Values of maximum gap near the Fermi level, defect formation energy and outward shift of the neighbours in point defects in crystals that contain tin

The maximum gap near the Fermi level, defect formation energy and outward shift of the neighbours of 12 point defects in crystals that contain tin are given in the table. All of them were obtained from calculations with LDA in VASP.

| crystal | crystal structure | defect | max. gap near the Fermi level (eV) | defect formation energy (eV) | mean outward shift of neighbours (Å) |
|---|---|---|---|---|---|
| HfSnO4 | Cmmm | Hf-on-Sn antisite, cell of 24 atoms | 2.601 | -5.490 | 0.003 |
| SnSiO4 | P-42_1m | O vacancy (3-fold site), cell of 23 atoms | 1.910 | 4.883 | -0.036 |
| SiGeSn2O8 | Cmm2 | O vacancy (site 3 of 4), cell of 23 atoms | 1.479 | 4.469 | -0.066 |
| Si4SnC5 | R3m | Si-on-Sn antisite, cell of 40 atoms | 1.315 | -3.206 | -0.185 |
| Cs2SnCl6 | Fm-3m | Sn vacancy, cell of 35 atoms | 1.161 | 8.801 | -0.229 |
| SnO2 | P4_2/mnm | O vacancy, +3% biaxial strain in the (001) plane, cell of 23 atoms | 1.101 | 4.490 | -0.035 |
| MgSn2Br6 | P-31m | Br vacancy, cell of 26 atoms | 0.990 | 2.796 | -0.215 |
| RbKSn2O3 | R-3m | K-on-Rb antisite, cell of 28 atoms | 0.858 | -0.040 | -0.074 |
| HfSn2Se2S4 | P3m1 | Se-on-Sn antisite (next to 3 S and 3 Se), cell of 36 atoms | 0.478 | 1.608 | -0.026 |
| ZrSnS4 | Imma | Zr vacancy, cell of 23 atoms | 0.410 | 6.182 | -0.013 |
| Si3Ge4Sn | Pmm2 | Si-on-Sn antisite, cell of 32 atoms | 0.342 | -0.101 | -0.169 |
| Sn3Se5S | P3m1 | S vacancy, cell of 35 atoms | 0.263 | 1.462 | 0.045 |

If you sort the crystals by outward shift of the neighbours, the defect formation energy jumps around without any clear trend. The defect formation energy ranges from -5.490 eV for the Hf-on-Sn antisite in HfSnO4 up to 8.801 eV for the Sn vacancy in Cs2SnCl6.

The defects are neutral, and their energies refer to atoms exchanged with the pure elements.